The table lists the density and volume per atom of 8 crystals of four elements, calculated with LDA+U in SIESTA.

| crystal | structure | density (g/cm³) | volume per atom (Å³) |
|---|---|---|---|
| BaSrCu4O4 | I-4m2 | 6.2 | 14.6 |
| Sr4TiSnO8 | C2/m | 5.5 | 13.9 |
| Ba2ZrTiO6 | P4/mmm | 6.3 | 13.4 |
| ZrTiSn2O6 | P4mm | 6.0 | 13.1 |
| Ca2ZrTiO6 | P4/mmm | 4.2 | 12.4 |
| Mg2CrMoO8 | Amm2 | 3.7 | 12.1 |
| CaCdC2O6 | R-3 | 4.0 | 11.3 |
| YScV2O8 | I-4 | 4.7 | 10.7 |

Crystals with a higher density tend to have a larger volume per atom, though not in every case. YScV2O8 runs against this: its density is higher than that of Mg2CrMoO8 (4.7 g/cm³ against 3.7 g/cm³), yet its volume per atom is smaller (10.7 Å³ against 12.1 Å³). Density is the mean atomic mass divided by the volume per atom. With the mass in u and the volume in Å³, multiplying by 1.6605 gives g/cm³. At 6.3 g/cm³, the density of Ba2ZrTiO6 is the highest in the table. That of Mg2CrMoO8, at 3.7 g/cm³, is the lowest.

Whether each of these crystals can be made is not settled by such calculations. Some of them exist only on paper.